**Crystals that contain antimony: calculated density and volume per atom**

Calculations with PBE in VASP were carried out for 15 crystals that contain antimony, and the resulting density and volume per atom are collected below. The mean atomic mass is not a result of the calculations but follows from the formula.

```
crystal      structure  density (g/cm³)  mean atomic mass (u)  volume per atom (Å³)
Mg14GaSb         P-6m2            2.457                  33.2                 22.46
Na4TaSb3O12        P-1            5.804                  41.5                 11.88
Al2SbP           F-43m            3.393                  51.7                 25.29
Al3GaSb2P2         R3m            3.732                  57.0                 25.37
AlGaSbP           P3m1            4.096                  62.4                 25.28
Ga2B2Sb2AsP         Pm            5.191                  63.8                 20.41
Ni4SbAs3          Pmm2            7.866                  72.7                 15.34
Na2BiSbTeS3         Cm            4.774                  75.1                 26.11
SrCaCu2Sb2       P-3m1            5.484                  83.1                 25.15
In3SbAsP            Pm            5.156                  95.4                 30.71
In4BiSbP2         Pmm2            5.539                 106.5                 31.93
AlIn3Sb4           R3m            5.112                 107.3                 34.86
In3Pd8Sb         P-6m2           10.576                 109.8                 17.24
AlWSb             I4mm           10.572                 110.9                 17.41
Cd3BiSb           Cmme            6.635                 133.6                 33.43
```

The highest density in the table is found for In3Pd8Sb (10.576 g/cm³), the lowest for Mg14GaSb (2.457 g/cm³). A higher mean atomic mass mostly goes with a higher density. One departure from this is found for Na2BiSbTeS3 compared with Na4TaSb3O12. The mean atomic mass is higher for Na2BiSbTeS3 (75.1 u against 41.5 u), but the density is lower (4.774 g/cm³ against 5.804 g/cm³). Despite the heavier atoms of Na2BiSbTeS3, its density is lower than that of Na4TaSb3O12. The volume per atom is larger (26.11 Å³ against 11.88 Å³), and since density is mass over volume per atom, this accounts for the difference. If the table is divided, the 4 crystals that contain gallium give a mean density of 3.869 g/cm³, and the others give 6.446 g/cm³.